The table lists the density and mean nearest-neighbour distance of 11 crystals of space group P3m1, as calculated at the r2SCAN level with VASP. The column for the mean atomic mass is given by the formula and does not depend on the calculations.

\begin{tabular}{lrrr}
\hline
crystal & density (g/cm³) & mean nearest-neighbour distance (Å) & mean atomic mass (u) \\
\hline
Ir7Si2Ge2 & 15.369 & 2.4471 & 140.6 \\
AlInBi2 & 6.540 & 2.8104 & 139.9 \\
GeSn2Pb & 6.390 & 2.7332 & 129.3 \\
GaGePbH & 7.572 & 2.1058 & 87.6 \\
Cd3HgS4 & 5.390 & 2.5513 & 83.3 \\
Hf2VCN2 & 11.397 & 2.1683 & 74.7 \\
AlInSbN & 5.327 & 2.1581 & 69.4 \\
Al2InBAs4 & 4.527 & 2.3507 & 59.9 \\
Al3Ga2In3N8 & 5.593 & 1.9578 & 42.3 \\
NbWSi3C5 & 6.041 & 1.9319 & 42.1 \\
Al2GaInN4 & 5.138 & 1.9297 & 36.8 \\
\hline
\end{tabular}

Of all entries, AlInBi2 has the largest mean nearest-neighbour distance and Al2GaInN4 the smallest, with 2.8104 Å and 1.9297 Å respectively. Crystals with a larger mean nearest-neighbour distance tend to have a higher mean atomic mass as well. A departure from this tendency is seen for Al2InBAs4 and GaGePbH. Although the mean nearest-neighbour distance of Al2InBAs4 (2.3507 Å) is larger than that of GaGePbH (2.1058 Å), its mean atomic mass is lower, at 59.9 u against 87.6 u.